The table below lists the volume per atom and transverse speed of sound of 9 crystals of space group Cm, all of which I calculated with PBEsol in VASP 6.6.1.

| crystal | volume per atom (Å³) | transverse speed of sound (km/s) |
|---|---|---|
| AlB3N4 | 7.01 | 8.041 |
| Al2GaB3N6 | 8.22 | 5.934 |
| GaAlN2 | 10.91 | 4.878 |
| LuGaO3 | 16.29 | 1.906 |
| Al6SbAs4P | 23.45 | 3.183 |
| Na2HgSnSe3S | 26.71 | 1.261 |
| Ca2Mg3CdSb4 | 27.83 | 2.428 |
| Mg3Zn2CdTe6 | 31.60 | 1.769 |
| Cd4Te3S | 31.68 | 1.576 |

The volume per atom ranges from 7.01 Å³ for AlB3N4 to 31.68 Å³ for Cd4Te3S. The transverse speed of sound and the volume per atom mostly move in opposite directions: when the transverse speed of sound is higher, the volume per atom is usually smaller. I noticed at least one case that does not fit. With 1.769 km/s, the transverse speed of sound of Mg3Zn2CdTe6 is higher than the 1.261 km/s of Na2HgSnSe3S, but the volume per atom of Mg3Zn2CdTe6 is larger, at 31.60 Å³ against 26.71 Å³. Averaged over the 3 crystals that contain nitrogen, the volume per atom is 8.71 Å³. For the remaining crystals the average is 26.26 Å³.